### Table of effective hole mass, effective electron mass and lattice parameter c for crystals of space group C2/c that contain nitrogen

The table below gives the effective hole mass, effective electron mass and lattice parameter c of 9 crystals of space group C2/c that contain nitrogen, calculated with PBE in VASP.

| crystal | hole mass (mₑ) | electron mass (mₑ) | c (Å) |
|---|---|---|---|
| Ca3Ga2N4 | 0.54 | 0.24 | 5.6182 |
| Ca3Sc2N4 | 1.57 | 1.22 | 6.1668 |
| YScAlN3 | 0.40 | 0.32 | 5.6194 |
| ScAlInN3 | 0.55 | 0.23 | 5.4932 |
| ScInN2 | 0.71 | 0.19 | 5.6533 |
| Ca3Al2N4 | 0.79 | 1.30 | 5.5429 |
| Mg3Sc2N4 | 0.52 | 0.36 | 6.4057 |
| Ca3In2N4 | 0.40 | 0.16 | 6.0062 |
| Mg3Ga2N4 | 0.37 | 0.17 | 5.6405 |

Sorting the table by effective hole mass does not put the lattice parameter c in any recognisable order. Consider Ca3Al2N4 5.5429 Å, Ca3Ga2N4 5.6182 Å, Ca3In2N4 6.0062 Å. One element is replaced by the next one down its group each time, and each time the lattice parameter c goes up.